We calculated the densities of states near the Fermi level of 7 crystals that contain antimony. The method was LDA, and the program was GPAW. The results are in the table. We did not relax the structures here. That had been done earlier with rev-vdW-DF2. No calculation was needed for the mean atomic mass. The formula fixed it.

| crystal | mean atomic mass (u) | DOS within 0.2 eV of the Fermi level (states/eV per atom) |
|---|---|---|
| BSbN2 (Pmmn) | 40.15 | 0.276 |
| WSbBr (P-6m2) | 128.50 | 0.808 |
| In2SbBr (P-6m2) | 107.83 | 0.282 |
| Al2SbBr (P-6m2) | 63.91 | 0.219 |
| AlBSb2 (C2/m) | 70.33 | 0.276 |
| SbTeBr (P-6m2) | 109.75 | 0.672 |
| Ga2SbBr (P-6m2) | 85.28 | 0.227 |

The density of states near the Fermi level ranged from 0.219 states/eV per atom for Al2SbBr to 0.808 states/eV per atom for WSbBr. A higher density of states near the Fermi level generally went with a higher mean atomic mass. This was a tendency, not a strict rule.

The tendency failed for BSbN2 and Ga2SbBr. BSbN2 had a higher density of states near the Fermi level (0.276 states/eV per atom against 0.227 states/eV per atom). But its mean atomic mass of 40.15 u was lower than the 85.28 u of Ga2SbBr. We followed one group downward: Al2SbBr 0.219 states/eV per atom, Ga2SbBr 0.227 states/eV per atom, In2SbBr 0.282 states/eV per atom. The density of states near the Fermi level grew at each step.